### Minimum optical phonon frequency, mean nearest-neighbour distance and static permittivity of crystals that contain silicon

Listed: 17 crystals that contain silicon, with their minimum optical phonon frequency, mean nearest-neighbour distance and static permittivity from PBE calculations in Quantum ESPRESSO 7.5.

| crystal | structure | min. optical phonon at Γ (cm⁻¹) | mean nearest-neighbour distance (Å) | static relative permittivity |
|---|---|---|---|---|
| SiS2 | I-42d | 111.41 | 2.1542 | 7.46 |
| GeSiC2 | P-4m2 | 281.23 | 1.9271 | 10.81 |
| Si3SnC4 | P3m1 | 115.23 | 1.9170 | 11.35 |
| Si5SnC6 | P3m1 | 93.15 | 1.9067 | 11.10 |
| SiC | wurtzite | 257.04 | 1.8923 | 10.59 |
| MgSiN2 | I-42d | 288.45 | 1.8503 | 9.13 |
| SiGe3O8 | P2 | 187.19 | 1.8413 | 14.57 |
| SiGe5N8 | I-4 | 153.98 | 1.8205 | 11.59 |
| SiGe3O8 | C2 | 60.48 | 1.7099 | 5.26 |
| ZrSiO4 | F-43m | 43.25 | 1.6884 | 4.28 |
| Si2SnO6 | C2 | 102.77 | 1.6664 | 5.68 |
| Si2GeO6 | C2 | 123.80 | 1.6453 | 5.12 |
| SiGeO4 | F-43m | -130.56 | 1.6359 | 4.49 |
| SiO2 | R32 | 58.82 | 1.6265 | 3.57 |
| SiO2 | P4_32_12 | 34.94 | 1.6257 | 4.06 |
| SiO2 | C2/c | 56.51 | 1.6214 | 4.08 |
| SiO2 | P6_222 | -56.47 | 1.6209 | 4.59 |

The minimum optical phonon frequency tends to be higher where the static permittivity is higher. Counterexample: Si3SnC4 and MgSiN2. Static permittivity: 11.35 and 9.13. Minimum optical phonon frequency: 115.23 cm⁻¹ and 288.45 cm⁻¹. So Si3SnC4 has the higher static permittivity and yet the lower minimum optical phonon frequency. The highest minimum optical phonon frequency belongs to MgSiN2, at 288.45 cm⁻¹. The lowest belongs to SiGeO4, at -130.56 cm⁻¹. Mean minimum optical phonon frequency: 48.07 cm⁻¹ for the 10 crystals that contain oxygen, 185.78 cm⁻¹ for the rest. In the table of phonon frequencies, a negative value stands for an imaginary frequency. Such a mode indicates that the structure, as given, is not stable.